Computed outward shift of the neighbours, defect formation energy and maximum shift of a host atom for point defects in crystals that contain indium

For 8 point defects in crystals that contain indium, we calculated outward shift of the neighbours, defect formation energy and maximum shift of a host atom with PET-MAD-S 1.6+D3(BJ) in UPET 0.3.1. The results are in the table.

```
crystal       crystal structure                                                       defect  mean outward shift of neighbours (Å)  defect formation energy (eV)  max. shift of a host atom (Å)
GaInTeSe                      –                          Ga vacancy, sheet, cell of 35 atoms                                  -0.6                         1.328                          1.828
In2SbAs                   P-4m2                                 Sb vacancy, cell of 31 atoms                                  -0.5                         1.882                          0.693
InSb3Te3Se3                  P1         Te vacancy (next to 2 In and 1 Sb), cell of 29 atoms                                  -0.3                         1.465                          1.478
AlIn6As7                     Cm                   As vacancy (site 2 of 7), cell of 27 atoms                                  -0.2                         2.578                          0.499
AlGaIn2SbAs3                 Pm  As-on-In antisite (next to 2 As and 2 Sb), cell of 32 atoms                                  -0.1                         1.329                          0.138
Y2ScInN4                    R3m                          Sc-on-In antisite, cell of 32 atoms                                   0.0                        -4.267                          0.044
Ga3In2As5                   R3m            In-on-Ga antisite (site 1 of 3), cell of 30 atoms                                   0.1                         0.087                          0.153
GaInN2                     P3m1            In-on-Ga antisite (site 1 of 4), cell of 48 atoms                                   0.2                         0.810                          0.168
```

Crystals with a larger maximum shift of a host atom mostly have a smaller outward shift of the neighbours. The trend fails for the In-on-Ga antisite in GaInN2 and the As-on-In antisite in AlGaIn2SbAs3. The In-on-Ga antisite in GaInN2 has the larger maximum shift of a host atom of the two, 0.168 Å against 0.138 Å. Still, its outward shift of the neighbours is larger, at 0.2 Å against -0.1 Å.